## Computed minimum direct gaps for crystals of three elements

Below are 14 crystals of three elements. Their minimum direct gaps were calculated with r2SCAN+D3(BJ). The program was GPAW 26.7.0. The crystal structures were relaxed beforehand with PBE+D3(BJ). The mean atomic mass comes from the formula alone. No calculation was needed for it.

\begin{tabular}{lrr}
\hline
crystal & minimum direct gap (eV) & mean atomic mass (u) \\
\hline
Bi2Se2O (P4/nmm) & 0.97 & 118 \\
Sr2I3Br (P3m1) & 4.65 & 106 \\
Bi2S2O (P4/nmm) & 1.05 & 100 \\
SbSeBr (Pnma) & 1.74 & 94 \\
Ca2I3Br (P3m1) & 4.69 & 90 \\
GaInSe2 (P-6m2) & 0.84 & 86 \\
Rb3HI2 (P4/mmm) & 3.73 & 85 \\
Ga4TeSe3 (P3m1) & 0.87 & 80 \\
K3HI2 (P4/mmm) & 4.04 & 62 \\
GaInO2 (R3m) & 0.54 & 54 \\
BaSiN2 (P3m1) & 1.59 & 48 \\
SiSeS (P3m1) & 1.79 & 46 \\
InH3O3 (P2\_1/c) & 3.63 & 24 \\
AlB7N8 (P-6m2) & 3.30 & 13 \\
\hline
\end{tabular}

- The mean atomic mass does not tell us much about the minimum direct gap here.
- Group the crystals by whether they contain iodine. There are 4 that do, with a mean minimum direct gap of 4.28 eV. The others have a mean minimum direct gap of 1.63 eV.
- The mean atomic mass of GaInSe2 is 86 u, close to the 85 u of Rb3HI2. Yet the minimum direct gap of GaInSe2 is 0.84 eV, while that of Rb3HI2 is 3.73 eV.
- The largest minimum direct gap in the table belongs to Ca2I3Br, at 4.69 eV. The smallest belongs to GaInO2, at 0.54 eV.